Computed density and transverse speed of sound for a set of crystals that contain silicon

For each of 9 crystals that contain silicon, the density and transverse speed of sound were calculated using PBE as implemented in CP2K, and the results are collected in the following table.

| crystal | structure | density (g/cm³) | transverse speed of sound (km/s) |
|---|---|---|---|
| SrSi2 | I4_1/amd | 3.48 | 3.3 |
| Si2Sn | I-4m2 | 3.83 | 3.4 |
| Si2GeO6 | C2 | 3.12 | 3.4 |
| SiGe2Pb | R3m | 5.75 | 2.1 |
| MnAlCoSi | F-43m | 6.32 | 4.3 |
| SiGe | NiAs type | 4.50 | 2.5 |
| HfSiO4 | I4_1/amd | 6.90 | 4.0 |
| SrSi2 | P4_332 | 3.40 | 3.0 |
| Si2Ge | I-4m2 | 3.32 | 4.2 |

The values of transverse speed of sound span the interval between 2.1 km/s, for SiGe2Pb, and 4.3 km/s, for MnAlCoSi. Within this set, the density shows no systematic dependence on the transverse speed of sound.